This table covers 9 films with (100) faces. For each, it gives the mean nearest-neighbour distance, ionisation energy and minimum direct gap. We calculated them with PBEsol in VASP.

| crystal | crystal structure | film | mean nearest-neighbour distance (Å) | ionisation energy (eV) | minimum direct gap (eV) |
|---|---|---|---|---|---|
| Ga3In2SbAs4(100) | I-4m2 | 4.2 Å | 2.479 | 4.6 | 0.59 |
| GaIn2As3(100) | Imm2 | 4.2 Å | 2.474 | 5.1 | 1.60 |
| Pb2SeS(100) | P4/nmm | 8.5 Å | 2.786 | 4.6 | 1.12 |
| Ga3As2N(100) | Imm2 | 5.6 Å | 2.095 | 5.2 | 0.89 |
| ZrTiO4(100) | Pmn2_1 | 3.9 Å | 1.837 | 7.6 | 4.22 |
| TiGeO4(100) | I-4m2 | 3.7 Å | 1.827 | 8.2 | 3.86 |
| SrZrO3(100) | Pnma | 5.8 Å | 2.079 | 5.1 | 3.45 |
| Ba2ZrS4(100) | I4/mmm | 12.3 Å | 2.658 | 4.5 | 1.01 |
| ZrO2(100) | P4_2/nmc | 5.4 Å | 2.065 | 4.7 | 2.56 |

The mean nearest-neighbour distance ranges from 1.827 Å for TiGeO4(100) to 2.786 Å for Pb2SeS(100). The ionisation energy and the mean nearest-neighbour distance tend to move in opposite directions. A higher ionisation energy usually goes with a smaller mean nearest-neighbour distance. An exception is Ga3As2N(100). Its ionisation energy of 5.2 eV is higher than the 4.7 eV of ZrO2(100). Its mean nearest-neighbour distance of 2.095 Å is larger than the 2.065 Å of ZrO2(100).